I calculated the c-axis product of resistivity and mean free path, maximum zone-centre phonon frequency without LO shift and basal-plane Drude plasma energy of 7 crystals of three elements with PBEsol, using VASP, and the values are collected in the table below.

\begin{tabular}{lrrrr}
\hline
crystal & structure & c-axis product of resistivity and mean free path (×10⁻¹⁶ Ω m²) & max. phonon at Γ, no LO shift (cm⁻¹) & basal-plane Drude plasma energy (eV) \\
\hline
TaW2Mo & P4/mmm & 9.69 & 235 & 6.94 \\
Al2PN & R-3m & 19.44 & 483 & 6.25 \\
Ti2CuW & P4/mmm & 9.42 & 296 & 4.86 \\
Al2CoIr & P4/mmm & 26.77 & 451 & 4.03 \\
Ti2CoCu & P4mm & 10.18 & 287 & 3.26 \\
Zr2HfC3 & I4/mmm & 32.36 & 604 & 2.99 \\
ZrWC & P3m1 & 31.85 & 632 & 1.76 \\
\hline
\end{tabular}

The spread in maximum zone-centre phonon frequency without LO shift is set by ZrWC, at 632 cm⁻¹, and TaW2Mo, at 235 cm⁻¹. There is a loose tendency for crystals with a higher maximum zone-centre phonon frequency without LO shift to have a larger c-axis product of resistivity and mean free path too. I'd point out Al2PN and Al2CoIr as a counterexample. Al2PN has a maximum zone-centre phonon frequency without LO shift of 483 cm⁻¹ and Al2CoIr one of 451 cm⁻¹, while their c-axis products of resistivity and mean free path are 19.44 ×10⁻¹⁶ Ω m² and 26.77 ×10⁻¹⁶ Ω m², so the c-axis product of resistivity and mean free path of Al2PN is smaller.